## Defect formation energy and maximum shift of a host atom for a set of tin interstitials

The calculations used PET-OMAD-S in UPET 0.3.1 and cover 9 tin interstitials. For each, the table gives the defect formation energy and maximum shift of a host atom.

| crystal | crystal structure | defect | defect formation energy (eV) | max. shift of a host atom (Å) |
|---|---|---|---|---|
| TaSi3SnC3 | Pmm2 | Sn interstitial, cell of 33 atoms | -0.146 | 2.278 |
| Cu6SnO8 | Fm-3m | Sn interstitial, cell of 31 atoms | 0.836 | 0.066 |
| Si4Ge5Sn2C | Cm | Sn interstitial, cell of 25 atoms | 2.503 | 1.587 |
| Si2GeSn | P-4m2 | Sn interstitial, +2% biaxial strain in the (001) plane, cell of 33 atoms | 2.520 | 2.569 |
| CdSnTe2 | R-3m | Sn interstitial, cell of 29 atoms | 1.451 | 2.692 |
| In2Ag9Sn | Cmmm | Sn interstitial, cell of 25 atoms | 2.393 | 1.403 |
| Pd3Sn | Cu3Au type | Sn interstitial, cell of 33 atoms | 6.582 | 0.601 |
| Sn4As3 | R-3m | Sn interstitial, cell of 29 atoms | 1.934 | 0.315 |
| LaSn3 | Cu3Au type | Sn interstitial, cell of 33 atoms | 1.684 | 0.587 |

The data give no clear sign that the defect formation energy depends on the maximum shift of a host atom. Of all crystals listed, the Sn interstitial in CdSnTe2 has the largest maximum shift of a host atom (2.692 Å), while the Sn interstitial in Cu6SnO8 has the smallest maximum shift of a host atom (0.066 Å). Averaged over the 3 crystals that contain silicon, the maximum shift of a host atom is 2.145 Å, against 0.944 Å for the rest. All defects are neutral. Their energies refer to atoms exchanged with the pure elements.